**Calculated ionisation energy, surface energy and mean nearest-neighbour distance for films that contain strontium**

I calculated the ionisation energy, surface energy and mean nearest-neighbour distance of 8 films that contain strontium with PBE, using SIESTA, and the values are collected in the table below.

| crystal | crystal structure | film | ionisation energy (eV) | surface energy (J/m²) | mean nearest-neighbour distance (Å) |
|---|---|---|---|---|---|
| SrF2(110) | fluorite | 8.2 Å | 6.1 | 0.7 | 2.455 |
| SrCl2(110) | fluorite | 17.1 Å | 6.0 | 0.3 | 3.000 |
| Sr2HfO4(010) | Pbam | 5.2 Å | 3.7 | 1.2 | 2.167 |
| Sr2ZrHfO6(001) | P2_1/c | 5.9 Å | 4.6 | 1.1 | 2.092 |
| SrCu2O3(100) | Cmmm | 8.0 Å | 4.2 | 0.8 | 2.012 |
| SrNi2As2(101) | I4/mmm | 3.9 Å | 4.5 | 0.8 | 2.444 |
| Sr2SO(11-20) | R-3m | 5.9 Å | 3.3 | 0.9 | 2.598 |
| SrCaPBr(110) | P4/mmm | 12.3 Å | 2.8 | 0.3 | 2.964 |

Among the 4 crystals that contain oxygen, the mean surface energy is 1.0 J/m², compared with 0.5 J/m² for the remaining ones. I see a general trend: a higher surface energy usually comes with a smaller mean nearest-neighbour distance. An exception I noticed is Sr2HfO4(010): its surface energy of 1.2 J/m² is above the 0.8 J/m² of SrCu2O3(100), but its mean nearest-neighbour distance, 2.167 Å, is larger than the 2.012 Å I get for SrCu2O3(100).